**Crystals that contain hafnium: effective electron mass and band gap**

For 7 crystals that contain hafnium, we calculated the effective electron mass and band gap. The calculations used LDA and were carried out in VASP 6.6.1.

| crystal | structure | electron mass (mₑ) | band gap (eV) |
|---|---|---|---|
| ZrHf4TiSi2O16 | P-4m2 | 2.13 | 4.0 |
| ZrHf2Si2SnO12 | C2 | 0.90 | 3.8 |
| Hf2WMoO10 | Pm | 0.87 | 1.0 |
| BaSrHf2O6 | P4/mmm | 0.45 | 3.6 |
| Sr2ZrHfS6 | I4/m | 0.33 | 0.8 |
| SrHf2ZnO6 | P4/mmm | 0.28 | 0.3 |
| HfTiGe2O6 | Fm-3m | 0.27 | 1.8 |

ZrHf4TiSi2O16 has the largest band gap in the table. The smallest belongs to SrHf2ZnO6. The effective electron mass and the band gap mostly move together. A larger effective electron mass usually comes with a larger band gap. Compare Sr2ZrHfS6 with HfTiGe2O6. The effective electron mass is 0.33 mₑ for Sr2ZrHfS6 and 0.27 mₑ for HfTiGe2O6. The band gap is 0.8 eV for Sr2ZrHfS6 and 1.8 eV for HfTiGe2O6. So Sr2ZrHfS6 has the larger effective electron mass but the smaller band gap.